Listed here are the longitudinal speed of sound, shear modulus and mean nearest-neighbour distance of 15 crystals of three elements. All values were obtained from HSE06 calculations run in the unnamed code.

| crystal | longitudinal speed of sound (km/s) | shear modulus (GPa) | mean nearest-neighbour distance (Å) |
|---|---|---|---|
| AlIrO4 (I4_1md) | 7.40 | 134.6 | 1.87 |
| CaSiO3 (cubic perovskite) | 10.52 | 169.8 | 1.93 |
| ScSiO (R-3m) | 8.12 | 73.9 | 2.19 |
| Sc4GaN5 (R-3m) | 9.15 | 139.6 | 2.21 |
| ZrTiC2 (P-3m1) | 9.14 | 182.3 | 2.25 |
| ZnCo2Si (P4/mmm) | 6.53 | 103.6 | 2.36 |
| TiAl5Ir (P4/mmm) | 6.37 | 71.6 | 2.58 |
| Ta2Al3Co (R-3m) | 5.94 | 112.2 | 2.59 |
| NbAl5Ir2 (I4/mmm) | 6.10 | 112.3 | 2.59 |
| AlRu3Mo2 (P4/mmm) | 6.63 | 130.0 | 2.61 |
| Ta4NiPt (I422) | 4.91 | 113.3 | 2.62 |
| NbRuMo2 (P4/mmm) | 6.23 | 99.5 | 2.72 |
| NbRhIr2 (P4/mmm) | 6.12 | 216.4 | 2.73 |
| ZrHfAl4 (F-43m) | 6.58 | 102.8 | 2.79 |
| Y3Mg2Sn (P-3m1) | 4.61 | 32.9 | 3.17 |

Where a crystal has a higher longitudinal speed of sound than another, its mean nearest-neighbour distance is in most cases smaller. An exception is found for ZrHfAl4 and Ta2Al3Co: ZrHfAl4 has the higher longitudinal speed of sound of the two (6.58 km/s against 5.94 km/s), yet its mean nearest-neighbour distance is larger (2.79 Å against 2.59 Å). The lowest longitudinal speed of sound is obtained for Y3Mg2Sn (4.61 km/s) and the highest longitudinal speed of sound for CaSiO3 (10.52 km/s). Of the crystals listed, 3 contain oxygen. Their mean longitudinal speed of sound is 8.68 km/s, against 6.53 km/s for the remainder.